I calculated the band gaps of 11 crystals that contain arsenic with SCAN in GPAW 26.7.0. The results are in the table. Structure relaxation was done earlier, with PBEsol. Unlike the other columns, the mean atomic mass follows directly from the formula.

| crystal | mean atomic mass (u) | band gap (eV) |
|---|---|---|
| Al4AsP3 (P3m1) | 34.47 | 1.99 |
| Al2BAs2P (P3m1) | 40.93 | 0.90 |
| Mg3As2 (P-3m1) | 44.55 | 1.33 |
| BeGeAs2 (R3m) | 57.87 | 0.00 |
| Al3SbAs2 (I-4m2) | 58.76 | 1.43 |
| Al2In2SbAsP2 (Pm) | 67.78 | 0.60 |
| AlGaIn2As4 (P3m1) | 78.25 | 0.28 |
| BaMn2As2 (I4/mmm) | 79.41 | 0.20 |
| NbAs (I4_1md) | 83.91 | 0.00 |
| KHgAs (P6_3/mmc) | 104.87 | 0.00 |
| TaAs (rock salt) | 127.94 | 0.00 |

There is a tendency for the band gap to be smaller in crystals whose mean atomic mass is higher. AlGaIn2As4 and BeGeAs2 go against this. The mean atomic mass of AlGaIn2As4 is higher (78.25 u against 57.87 u), but its band gap is larger (0.28 eV against 0.00 eV). BeGeAs2 and Al3SbAs2 have nearly the same mean atomic mass (57.87 u and 58.76 u) but clearly different band gaps (0.00 eV and 1.43 eV).